This entry gives change in volume per atom and distance to the site's neighbours for 19 point defects in crystals that contain lead. The values come from r2SCAN calculations in VASP 6.6.1.

```
crystal,crystal structure,defect,change in volume (%),mean distance to neighbours (Å)
Si2PbC3,P6_3mc,"B-doped, cell of 36 atoms",0.574,1.9330
ZrTaPb2O6,P4/mmm,16.7% N,-0.360,2.0776
Ag5Pb2O6,P-31m,"C-doped, cell of 26 atoms",-0.679,2.1668
Ni3Pb2S2,R-3m,"Ga-doped, cell of 28 atoms",2.258,2.3617
CaMo2PbO8,I-4,12.5% Cl,11.332,2.4348
GePbTeS,R3m,25% As,-2.400,2.5594
PbSe,rock salt,"Ru-doped, cell of 54 atoms",-1.740,2.6321
Co3Pb2S2,R-3m,25% Al,-5.840,2.7656
Sn2Pb3Se4S,R3m,8.33% P,-1.715,2.9133
TaPbS2,P6_3/mmc,"In-doped, cell of 32 atoms",-0.079,2.9257
NbPbO3,cubic perovskite,14.3% In,-0.224,2.9281
Pb2PF,R-3m,12.5% S,0.433,2.9461
PbS,I4/mmm,"25% Sb, −0.5% biaxial strain in the (001) plane",-0.869,2.9557
Sn3PbTe4,Cmmm,"Sb-doped, cell of 32 atoms",-1.013,3.1032
Sn4PbSe5,I4/mmm,10% Cl,1.203,3.1110
SnPb4Te5,R-3m,25% In,-3.011,3.1686
Au2Pb,cubic Laves,"Bi-doped, cell of 24 atoms",0.000,3.3671
Ca3PbO,Pm-3m,"Mn-doped, cell of 40 atoms",0.364,3.4444
In4PbTe3,I4/mcm,8.33% Br,0.084,3.5483
```

The change in volume per atom does not follow the distance to the site's neighbours in any clear way in these data. The distance to the site's neighbours of In4PbTe3 with 8.33% Br is 3.5483 Å, the largest here. The distance to the site's neighbours of B-doped Si2PbC3 is 1.9330 Å, the smallest here.